Below are mean nearest-neighbour distance, elastic constant C13 and elastic constant C44 for 10 crystals that contain selenium. All numbers come from PBE calculations run in VASP 6.6.1.

```
crystal              mean nearest-neighbour distance (Å)  C13 (GPa)  C44 (GPa)
MgHgTeSe (P3m1)                                     2.72       23.6         11
ZnHgSiSe4 (I-4)                                     2.39       26.7         24
CdSe (P3_221)                                       2.68       27.7         18
Mg4TeSe2S (P3m1)                                    2.57       30.9         13
Cd3Hg2Te4Se (I-4m2)                                 2.82       30.9         19
MgSe (wurtzite)                                     2.59       31.8         15
Mg4ZnSe5 (I4/m)                                     2.72       37.0         42
MgZnSe2 (R-3m)                                      2.71       37.0         14
CdPb2Se3 (P-3m1)                                    3.00       38.8         24
ZnCdSe2 (I-42d)                                     2.54       42.5         28
```

Of all entries, CdPb2Se3 has the largest mean nearest-neighbour distance (3.00 Å) and ZnHgSiSe4 the smallest (2.39 Å). The mean nearest-neighbour distance and the elastic constant C13 do not follow each other in any clear way here. For MgHgTeSe the mean nearest-neighbour distance is 2.72 Å and for MgZnSe2 it is 2.71 Å, nearly equal. The elastic constant C13, however, is 23.6 GPa for MgHgTeSe and 37.0 GPa for MgZnSe2.